Calculations with PBE in VASP 6.6.1 gave the volume per atom, density and band gap of 8 crystals that contain cadmium, which are listed in the table.

```
crystal,volume per atom (Å³),density (g/cm³),band gap (eV)
Ba2CdB2 (Cmmm),42.8,3.17,0.00
Zn2CdTe3 (P6_3mc),31.8,5.46,0.73
Cd4SeS3 (P3m1),27.2,4.77,0.74
CdS (P6_3/mmc),24.9,4.81,1.02
Cd2TeSe5 (I4/mmm),24.5,6.34,0.00
CdSi2 (rutile),24.4,3.82,0.00
Mg4CdS3 (P-3m1),19.8,3.21,0.00
Mg2CdS3 (P-3m1),18.8,3.78,1.68
```

The band gap and the density showed no clear relation in this table. Averaged over the 4 crystals that contain sulfur, the band gap was 0.86 eV. For the remaining crystals the mean was 0.18 eV. With PBE, volumes usually came out slightly above measured values, and densities slightly below.